# Point defects in crystals that contain rubidium: outward shift of the neighbours and gap between filled and empty levels

Here we compare outward shift of the neighbours and gap between filled and empty levels for 8 point defects in crystals that contain rubidium. The values come from calculations with r2SCAN, run in VASP.

```
crystal    crystal structure                                             defect  mean outward shift of neighbours (Å)  gap between filled and empty levels (eV)
CsRbTeSe4                 Cm  Te-on-Se antisite (site 1 of 2), cell of 28 atoms                                   0.1                                     1.215
CsRbPdCl6              F-43m                       Cl vacancy, cell of 35 atoms                                   0.0                                     0.825
RbBr               rock salt                       Br vacancy, cell of 31 atoms                                   0.0                                     0.410
RbKAu2               Heusler                 Rb-on-K antisite, cell of 32 atoms                                   0.1                                     0.240
Rb2PbCl6               Fm-3m                       Rb vacancy, cell of 35 atoms                                   0.1                                     0.000
CsRbH2                P4/mmm                       Rb vacancy, cell of 31 atoms                                   0.2                                     0.000
CsRbKCrF6              F-43m                       Rb vacancy, cell of 39 atoms                                   0.2                                     0.000
RbCdF3      cubic perovskite                       Cd vacancy, cell of 39 atoms                                   0.1                                     0.000
```

Gap between filled and empty levels and outward shift of the neighbours tend to move in opposite directions. Where the gap between filled and empty levels is larger, the outward shift of the neighbours is mostly smaller. Not every crystal fits. The Te-on-Se antisite in CsRbTeSe4 has a larger gap between filled and empty levels than the Br vacancy in RbBr (1.215 eV against 0.410 eV), but a larger outward shift of the neighbours (0.1 Å against 0.0 Å).